The table lists the density and mean nearest-neighbour distance of 12 crystals of space group Immm, calculated with LDA in SIESTA. The mean atomic mass was not calculated with the method above. It follows from the chemical formula.

```
crystal     density (g/cm³)  mean atomic mass (u)  mean nearest-neighbour distance (Å)
SnPb2Se3              7.743                128.34                                 3.00
SnPb2S3               7.067                104.88                                 2.89
ZnPb2TeSe2            8.146                127.55                                 2.86
NbPd2                11.344                101.92                                 2.76
GaIn2As2P             6.472                 80.03                                 2.67
Zr3CN2                7.245                 52.28                                 2.28
ZrTa2C3              11.988                 81.53                                 2.22
YSc4N5                4.870                 33.88                                 2.22
ZrNb2CN2              7.955                 52.84                                 2.20
Sc3IrC4               6.984                 46.89                                 1.87
Al2BN3                4.081                 17.80                                 1.86
Ag2PtH2              12.408                 82.57                                 1.77
```

As a tendency, the mean nearest-neighbour distance increases with the mean atomic mass, so crystals with a higher mean atomic mass mostly show a larger mean nearest-neighbour distance. Ag2PtH2 and YSc4N5 break the pattern. The mean atomic mass is 82.57 u for Ag2PtH2 and 33.88 u for YSc4N5, yet the mean nearest-neighbour distance of Ag2PtH2, 1.77 Å, is smaller than the 2.22 Å of YSc4N5. The mean nearest-neighbour distance of SnPb2Se3, 3.00 Å, is the largest value in the table, and that of Ag2PtH2, 1.77 Å, is the smallest.